Calculations with PET-OMat-S+D3(BJ), run in UPET, provide the distance to the site's neighbours and change in volume per atom of the 10 point defects in crystals that contain sulfur below.

| crystal | crystal structure | defect | mean distance to neighbours (Å) | change in volume (%) |
|---|---|---|---|---|
| CaLa2S4 | I-42d | Se-doped, cell of 28 atoms | 3.113 | 0.8 |
| Zn3Se2S | P6_3mc | 8.33% I | 2.794 | 1.9 |
| GaS | P6_3mc | Bi-doped, cell of 48 atoms | 2.698 | 2.6 |
| Zn4SeS3 | Pm | 25% In | 2.648 | 10.4 |
| Al2SeS | P-6m2 | Cl-doped, cell of 72 atoms | 2.506 | 0.3 |
| Zn5Te2Se2S | Imm2 | 20% Ga | 2.480 | 3.1 |
| W2Mo2Se7S | Cm | 12.5% V | 2.472 | -0.3 |
| ZrHf2SnS8 | P2/m | Ti-doped, cell of 24 atoms | 2.461 | -2.0 |
| Mo4SeS7 | Cm | 7.14% Cl | 2.458 | 0.1 |
| ZrSeS | C2/m | 12.5% N | 2.074 | -1.5 |

As a rule, the distance to the site's neighbours is larger where the change in volume per atom is larger, with some exceptions. Zn4SeS3 with 25% In runs against this trend. Its change in volume per atom is larger than that of Se-doped CaLa2S4 (10.4 % against 0.8 %), yet its distance to the site's neighbours is smaller (2.648 Å against 3.113 Å). The mean distance to the site's neighbours is 2.490 Å for the 7 crystals that contain selenium and 2.757 Å for all other entries.